# Band gaps of crystals that contain lead

For 7 crystals that contain lead, we worked out the band gaps. The method was PW91, and the program was GPAW. The table shows the values. The relaxation of the structures was done beforehand, with PBE. We did not calculate the mean atomic mass. It comes directly from the formula of each crystal.

| crystal | structure | band gap (eV) | mean atomic mass (u) |
|---|---|---|---|
| Ca3PbF8 | Cmmm | 5.1 | 40 |
| Sr3PbF8 | Cmmm | 5.2 | 52 |
| TiSnPb2O6 | P4/mmm | 1.9 | 68 |
| Ca3PbO | Pm-3m | 0.0 | 69 |
| Pb4SeS3 | Pm-3m | 0.4 | 125 |
| Ba2SnPbAs2I2 | Pmm2 | 0.0 | 126 |
| Pb3TeSe2 | Immm | 0.5 | 151 |

Crystals with a higher mean atomic mass mostly have a smaller band gap. This is a trend, not a strict rule. An exception is Pb3TeSe2. Its mean atomic mass is higher than that of Ca3PbO, at 151 u against 69 u. Its band gap is larger, though, at 0.5 eV against 0.0 eV.